## Band gap and electron affinity computed for sheets that contain selenium

For 15 sheets that contain selenium, the table gives the band gap and electron affinity as calculated in GPAW at the HSE06@PBE level. The crystal structures were relaxed with PBE+D3(BJ) before these calculations.

| crystal | form | band gap (eV) | electron affinity (eV) |
|---|---|---|---|
| WSe2 | turned 180°, Se over Se | 1.99 | 3.30 |
| HfSn2Se6 | single layer | 1.00 | 5.30 |
| HgSnSe2 | 3 layers | 1.16 | 4.61 |
| Bi2TeSe2 | 2 layers | 1.16 | 4.58 |
| NbSeSBr2 | single layer | 2.33 | 3.23 |
| GeAsSe | 2 layers | 2.45 | 3.66 |
| InSe | turned 180°, Se over a hollow | 1.55 | 4.40 |
| Re3Se4Cl | 2 layers | 1.75 | 4.90 |
| ZnSe | 4 layers | 2.65 | 3.63 |
| MoSe2 | turned 180°, Se over a hollow | 1.67 | 3.56 |
| SnSe2 | parallel, Se over Se | 1.27 | 5.10 |
| Ga3InSe2S2 | single layer | 2.81 | 3.63 |
| ZrHf2SeS5 | 2 layers | 1.72 | 4.83 |
| Hf2Se3S | 3 layers | 1.28 | 4.77 |
| GaIn3Se3S | 2 layers | 1.74 | 4.34 |

HfSn2Se6 has the largest electron affinity in the table, 5.30 eV, and NbSeSBr2 has the smallest electron affinity, 3.23 eV. Compared pair by pair, the crystal whose electron affinity is larger usually has the smaller band gap. Re3Se4Cl and Bi2TeSe2 run counter to this tendency. The electron affinity of Re3Se4Cl (4.90 eV) exceeds that of Bi2TeSe2 (4.58 eV), whereas the band gap of Re3Se4Cl (1.75 eV) is larger than that of Bi2TeSe2 (1.16 eV). The same happens with GeAsSe and MoSe2: GeAsSe has the larger electron affinity, 3.66 eV versus 3.56 eV, while its band gap, 2.45 eV, is larger than that of MoSe2, 1.67 eV. The 3 crystals that contain tin have a mean electron affinity of 5.00 eV, the others a mean of 4.07 eV.